For 10 crystals that contain silver, the table gives the density of states near the Fermi level, volume per atom and Fermi velocity, as calculated with rev-vdW-DF2 in CP2K.

| crystal | structure | DOS within 0.2 eV of the Fermi level (states/eV per atom) | volume per atom (Å³) | mean Fermi velocity (×10⁵ m/s) |
|---|---|---|---|---|
| AgMo | Pmma | 0.8 | 16.4 | 3.87 |
| ZnIn2Ag | Heusler | 0.4 | 21.8 | 13.98 |
| Li2AlAg | F-43m | 0.3 | 15.6 | 9.90 |
| Cu2AgSn | F-43m | 0.2 | 16.8 | 11.22 |
| AlCuAg | half-Heusler | 0.4 | 17.3 | 11.18 |
| AlCu2Ag | P-6m2 | 0.4 | 16.5 | 9.34 |
| AlAg | I4_1/amd | 0.3 | 17.0 | 10.53 |
| ZrAg | P4/nmm | 0.6 | 20.0 | 4.72 |
| AgW3 | P2/m | 0.6 | 16.2 | 3.80 |
| AgW | CsCl type | 1.3 | 16.5 | 3.80 |

The highest density of states near the Fermi level belongs to AgW, at 1.3 states/eV per atom. The lowest belongs to Cu2AgSn, at 0.2 states/eV per atom. The Fermi velocity tends to be lower where the density of states near the Fermi level is higher. This does not hold for ZnIn2Ag and Li2AlAg. The density of states near the Fermi level of ZnIn2Ag, 0.4 states/eV per atom, exceeds the 0.3 states/eV per atom of Li2AlAg, but the Fermi velocity of ZnIn2Ag is higher: 13.98 ×10⁵ m/s against 9.90 ×10⁵ m/s. Of the crystals, 4 contain aluminium. Their mean density of states near the Fermi level is 0.3 states/eV per atom, against 0.7 states/eV per atom for the others.